## Table of formation energy and maximum atomic spin moment for crystals that contain vanadium

The table below contains 10 crystals that contain vanadium, together with their formation energy and maximum atomic spin moment as calculated in GPAW 26.7.0 with PBEsol. The mean atomic mass follows from the chemical formula alone and is not a result of the calculations. It should be borne in mind that such calculations do not establish whether every one of these crystals can be made. Some are known only on paper.

| crystal | formation energy (eV/atom) | max. spin moment of an atom (μB) | mean atomic mass (u) |
|---|---|---|---|
| V2MnCuSe7 (C2) | −0.282 | 3.235 | 70 |
| VSe (wurtzite) | −0.182 | 2.454 | 65 |
| Li2VSe2 (I222) | −0.794 | 1.911 | 45 |
| VGa3 (Pm-3n) | 0.044 | 1.829 | 65 |
| YVO3 (P6_3/mmc) | −2.906 | 1.532 | 38 |
| La2VCoS6 (P4/mmm) | −1.274 | 1.104 | 58 |
| ZrHfVO6 (P3m1) | −2.994 | 1.043 | 46 |
| V2Al3As3 (R32) | −0.055 | 1.021 | 51 |
| SrCaVO4 (I4mm) | −2.824 | 0.724 | 35 |
| SrVO3 (cubic perovskite) | −2.825 | 0.294 | 37 |

On the whole, a higher formation energy goes together with a higher mean atomic mass in this table. One exception concerns SrCaVO4 and ZrHfVO6. The formation energy is higher for SrCaVO4 (−2.824 eV/atom) than for ZrHfVO6 (−2.994 eV/atom), while the mean atomic mass of SrCaVO4, at 35 u, is lower than that of ZrHfVO6, at 46 u. Similarly, V2Al3As3 and V2MnCuSe7 do not conform. The formation energy of V2Al3As3, −0.055 eV/atom, is higher than the −0.282 eV/atom of V2MnCuSe7. Even so, the mean atomic mass of V2Al3As3 (51 u) is lower than that of V2MnCuSe7 (70 u).